**Films with (10-10) faces: calculated band gap, ionisation energy and electron affinity**

Listed below are 10 films with (10-10) faces with their band gap, ionisation energy and electron affinity, all calculated with HSE06 in VASP 6.6.1. Prior to these calculations, r2SCAN was used to relax the structures.

```
crystal            crystal structure    film  band gap (eV)  ionisation energy (eV)  electron affinity (eV)
BN(10-10)                   wurtzite   4.4 Å           5.60                     6.5                     0.9
Cs2ScCoBr6(10-10)              P-3m1  19.7 Å           2.06                     4.2                     2.1
AlAs(10-10)                 wurtzite   3.5 Å           3.33                     6.2                     2.8
Al5GaN6(10-10)                  P31m   4.7 Å           3.13                     6.1                     3.0
CdSe(10-10)                 wurtzite   7.6 Å           2.21                     6.3                     4.1
CdS(10-10)                  wurtzite  10.7 Å           2.46                     6.5                     4.1
ZnHgS2(10-10)                 P6_3mc   6.8 Å           1.94                     6.1                     4.2
MgPb3S4(10-10)                  R-3m   5.8 Å           0.93                     5.2                     4.2
HgTe(10-10)                 wurtzite  15.9 Å           0.74                     5.3                     4.5
InN(10-10)                  wurtzite  15.3 Å           0.82                     5.7                     4.9
```

Crystals with a larger band gap mostly have a higher ionisation energy as well, though not without exceptions. For Cs2ScCoBr6(10-10) (band gap 2.06 eV, ionisation energy 4.2 eV) and InN(10-10) (band gap 0.82 eV, ionisation energy 5.7 eV), the tendency fails: the larger band gap belongs to Cs2ScCoBr6(10-10), yet its ionisation energy is lower.